### Maximum zone-centre phonon frequency without LO shift and volume per atom, computed for crystals that contain calcium

Here are 17 crystals that contain calcium, and for each one we've got the maximum zone-centre phonon frequency without LO shift and volume per atom, computed with PBEsol using GPAW.

```
crystal         structure  max. phonon at Γ, no LO shift (cm⁻¹)  volume per atom (Å³)
CaGaSiH              P3m1                                1159.4                  16.7
Ca2ZrTiO6            P4mm                                 821.0                  13.0
CaTiO3                R3m                                 635.5                  11.5
BaCaO2              P-6m2                                 471.9                  16.8
CaLiAs              P-6m2                                 456.4                  21.1
CaBe2Sb2            P-3m1                                 415.7                  21.5
Ca3CS               Pm-3m                                 406.0                  22.8
CaMoSe4            I4_1/a                                 335.1                  26.5
CaMgHfGe2            Cmmm                                 288.4                  20.3
Rb2Ca2BrCl5          Cmmm                                 282.7                  31.1
Ca2PCl               R-3m                                 276.2                  24.6
Ca3SbP               Pmm2                                 273.0                  33.7
CaBr2                Pnnm                                 211.3                  32.0
CaPbSe2              R-3m                                 196.2                  27.1
Ca2AuAs           Heusler                                 194.7                  22.9
CaIn3          Cu3Au type                                 187.4                  24.7
CaAuBi       half-Heusler                                 179.1                  26.8
```

Crystals with a larger volume per atom mostly have a lower maximum zone-centre phonon frequency without LO shift. It doesn't hold for Rb2Ca2BrCl5 compared with Ca2AuAs. Its volume per atom is larger (31.1 Å³ against 22.9 Å³), yet its maximum zone-centre phonon frequency without LO shift, at 282.7 cm⁻¹, is higher than that of Ca2AuAs, at 194.7 cm⁻¹. Compare Ca3SbP with CaIn3 as well: Ca3SbP has a larger volume per atom, 33.7 Å³ against 24.7 Å³, and still its maximum zone-centre phonon frequency without LO shift of 273.0 cm⁻¹ is higher than the 187.4 cm⁻¹ we get for CaIn3. The 3 crystals that contain oxygen have a mean volume per atom of 13.8 Å³, the rest 25.1 Å³.

Not all of these crystals are known to be makeable. Some exist only on paper, and calculations like these don't settle the question.